# Table of degree of spin polarisation near the Fermi level, density of states near the Fermi level, maximum atomic spin moment and lattice parameter a for crystals of space group R3

The following table reports calculated degree of spin polarisation near the Fermi level, density of states near the Fermi level, maximum atomic spin moment and lattice parameter a for 16 crystals of space group R3. The calculations were made with PBE, and Quantum ESPRESSO 7.5 was used throughout.

| crystal | degree of spin polarisation (%) | DOS within 0.2 eV of the Fermi level (states/eV per atom) | max. spin moment of an atom (μB) | a (Å) |
|---|---|---|---|---|
| TiIn3O6 | 43.0 | 0.318 | 0.246 | 5.5065 |
| Sc2MnFeO6 | 100.0 | 0.375 | 3.466 | 5.1952 |
| Sc2MnBiO6 | 100.0 | 0.402 | 3.358 | 5.4620 |
| Sc2FeNiO6 | 98.8 | 0.408 | 2.978 | 5.1756 |
| TiCr3O6 | 97.4 | 0.413 | 2.370 | 4.9812 |
| TaV2MoO6 | 75.7 | 0.443 | 1.183 | 4.8875 |
| Al2RuBiO6 | 97.7 | 0.448 | 0.573 | 5.2510 |
| Mn3CrO6 | 98.9 | 0.471 | 3.514 | 5.0269 |
| Sc2RuBiO6 | 98.7 | 0.489 | 0.600 | 5.4779 |
| La2RuBiO6 | 98.9 | 0.502 | 0.606 | 5.9672 |
| TaV2MoS6 | 58.3 | 0.591 | 1.302 | 5.8456 |
| TaV2MoSe6 | 62.5 | 0.609 | 1.573 | 6.2423 |
| Mn3CoSi4 | 23.4 | 0.644 | 0.644 | 6.3615 |
| Mn3CrGe4 | 22.0 | 0.718 | 2.088 | 6.7364 |
| VCrO3 | 24.4 | 0.722 | 2.165 | 4.9513 |
| V3CrO6 | 3.4 | 1.037 | 2.097 | 4.9806 |

In general, a higher density of states near the Fermi level is accompanied by a lower degree of spin polarisation near the Fermi level, though the relation is not strict. Compare La2RuBiO6 and TiIn3O6: the density of states near the Fermi level is higher for La2RuBiO6 (0.502 states/eV per atom against 0.318 states/eV per atom), whereas the degree of spin polarisation near the Fermi level of La2RuBiO6 is higher (98.9 % against 43.0 %). This does not follow the tendency. At the upper end of the range in density of states near the Fermi level stands V3CrO6, with 1.037 states/eV per atom. At the lower end stands TiIn3O6, with 0.318 states/eV per atom.

Calculations of this kind do not show whether all of these crystals can be made, and some of them exist only on paper.